For 10 films that contain zinc, the band gap, surface energy and electron affinity were calculated with PBE using GPAW and are given below.

```
crystal               crystal structure    film  band gap (eV)  surface energy (J/m²)  electron affinity (eV)
ZnHgSeS(11-20)                      R3m   4.1 Å           1.72                   0.17                    4.06
Zn2Hg2SeS3(11-20)                  P3m1  10.2 Å           1.19                   0.24                    4.51
Zn4Te2SeS(010)                       Cm  10.4 Å           1.75                   0.25                    3.73
Zn3Cd3TeSe3S2(10-10)               P31m   6.3 Å           1.96                   0.28                    3.83
ZnSnAsP(010)                         Cc   4.1 Å           0.99                   0.49                    4.23
ZnCdO2(010)                      Pmc2_1   6.1 Å           0.94                   0.67                    4.90
CaZn2As2(10-11)                   P-3m1   9.7 Å           0.78                   0.70                    3.88
ZnS(10-10)                       P6_3mc   4.4 Å           0.72                   0.74                    4.24
MgZn2O3(110)                     Cmc2_1   9.7 Å           1.82                   1.23                    3.94
MgZnO2(100)                        Ama2   4.9 Å           1.85                   1.29                    3.51
```

Crystals with a larger electron affinity tend to have a smaller band gap. The trend does not hold for Zn2Hg2SeS3(11-20) and CaZn2As2(10-11). Although the electron affinity of Zn2Hg2SeS3(11-20) is larger (4.51 eV versus 3.88 eV), its band gap, 1.19 eV, is larger than that of CaZn2As2(10-11), 0.78 eV. Zn3Cd3TeSe3S2(10-10) (electron affinity 3.83 eV, band gap 1.96 eV) and CaZn2As2(10-11) (electron affinity 3.88 eV, band gap 0.78 eV) match in electron affinity but not in band gap. A mean band gap of 1.66 eV is found for the 4 crystals that contain selenium, against 1.18 eV for all others.